Below are the electron affinity and band gap of 7 single layers. Each value was computed with LDA in PySCF. The crystal structures were relaxed beforehand with r2SCAN+rVV10.

```
crystal   electron affinity (eV)  band gap (eV)
PbBr2                      4.637           2.73
SnO                        3.237           2.50
GeO                        3.456           2.11
MoO3                       7.030           1.71
Ge4TeSe3                   3.571           1.11
MoTe2                      4.020           1.08
GeSnSeS                    4.001           0.97
```

The electron affinity ranges from 3.237 eV for SnO to 7.030 eV for MoO3. In this set of crystals, electron affinity and band gap appear to be unrelated.